Below you'll find 12 arsenic-doped crystals with their distance to the site's neighbours and change in volume per atom. These are calculated values. The method was HSE06, run in the unnamed plane-wave code.

```
crystal    crystal structure                      defect  mean distance to neighbours (Å)  change in volume (%)
Bi                      R-3m  As-doped, cell of 32 atoms                             3.21                -1.079
BaO                NiAs type  As-doped, cell of 48 atoms                             3.08                 3.635
NbAl3                 I4/mmm  As-doped, cell of 36 atoms                             2.82                 0.044
Nb5Si3              P6_3/mcm  As-doped, cell of 32 atoms                             2.82                 0.231
V3Si                   Pm-3n  As-doped, cell of 32 atoms                             2.63                 0.226
CdHg2Se2S             Cmc2_1  As-doped, cell of 36 atoms                             2.59                 0.538
HfNb3O6                  R-3  As-doped, cell of 40 atoms                             2.51                 2.258
Sc3GeN2             P6_3/mmc  As-doped, cell of 36 atoms                             2.50                 3.944
BaScCuSe3               Cmcm  As-doped, cell of 36 atoms                             2.39                -0.029
PbSe2                 I4/mcm  As-doped, cell of 24 atoms                             2.38                -0.137
TaC                rock salt  As-doped, cell of 54 atoms                             2.18                 0.092
KPH2O4                  Fdd2  As-doped, cell of 32 atoms                             1.69                 2.049
```

For change in volume per atom, As-doped Sc3GeN2 is at the top with 3.944 %. As-doped Bi is at the bottom with -1.079 %. Sorting by change in volume per atom doesn't bring the distance to the site's neighbours into any clear order. Averaged over the 3 crystals that contain oxygen, the change in volume per atom is 2.647 %. For the rest it is 0.426 %.